**Single layers, mean nearest-neighbour distance and in-plane Young's modulus**

The following 10 single layers are listed with their mean nearest-neighbour distance and in-plane Young's modulus, as calculated in UPET 0.3.1 with PET-OMat-S.

| crystal | mean nearest-neighbour distance (Å) | in-plane Young's modulus (N/m) |
|---|---|---|
| Ga2SeS | 2.43 | 67.58 |
| GeSn2S6 | 2.48 | 67.48 |
| GeC | 1.87 | 143.34 |
| Bi | 3.05 | 22.00 |
| BiSbSe3 | 2.88 | 49.41 |
| HfTiSe4 | 2.61 | 59.86 |
| HfSe2 | 2.69 | 64.13 |
| ZrSe2 | 2.71 | 58.41 |
| TiSe2 | 2.57 | 55.78 |
| SnI2 | 3.22 | 14.18 |

In-plane Young's modulus ranges from 14.18 N/m for SnI2 to 143.34 N/m for GeC. Crystals with a higher in-plane Young's modulus mostly have a smaller mean nearest-neighbour distance. One exception: HfSe2, with in-plane Young's modulus 64.13 N/m, has a mean nearest-neighbour distance of 2.69 Å, while TiSe2, with in-plane Young's modulus 55.78 N/m, has 2.57 Å. So HfSe2 has the higher in-plane Young's modulus but its mean nearest-neighbour distance is larger.